Calculations with SevenNet-0 in SevenNet provided the transverse speed of sound, maximum zone-centre phonon frequency without LO shift, Young's modulus and bulk modulus of 9 crystals that contain calcium, which are summarized in the table below.

| crystal | structure | transverse speed of sound (km/s) | max. phonon at Γ, no LO shift (cm⁻¹) | Young's modulus (GPa) | bulk modulus (GPa) |
|---|---|---|---|---|---|
| CaTe3 | P4/mmm | 1.7 | 149.84 | 39.2 | 40.4 |
| Ca2AuBrO2 | R-3m | 2.0 | 515.99 | 56.2 | 57.6 |
| Ca3SeO2 | P-3m1 | 3.2 | 376.70 | 95.4 | 67.1 |
| Ca2SO | P4/mmm | 4.0 | 325.15 | 110.8 | 67.2 |
| Sr2CaO3 | P-3m1 | 3.5 | 418.17 | 133.0 | 85.9 |
| Ca2ZnO3 | P-6m2 | 3.0 | 539.82 | 84.8 | 90.4 |
| CaZn5O6 | R3 | 2.6 | 545.68 | 89.5 | 112.7 |
| Ca3Ru2O7 | I4/mmm | 2.8 | 639.45 | 106.5 | 151.8 |
| CaSn2PbO6 | P4/mmm | 3.4 | 744.41 | 204.1 | 152.1 |

There is a general tendency for the bulk modulus to be higher in crystals whose maximum zone-centre phonon frequency without LO shift is higher. An exception is found in Ca2AuBrO2 and Ca2SO. The maximum zone-centre phonon frequency without LO shift is 515.99 cm⁻¹ for Ca2AuBrO2 and 325.15 cm⁻¹ for Ca2SO, so Ca2AuBrO2 has the higher maximum zone-centre phonon frequency without LO shift, while its bulk modulus, 57.6 GPa, is lower than that of Ca2SO, 67.2 GPa. Of all entries, CaTe3 shows the lowest maximum zone-centre phonon frequency without LO shift, 149.84 cm⁻¹, and CaSn2PbO6 the highest, 744.41 cm⁻¹.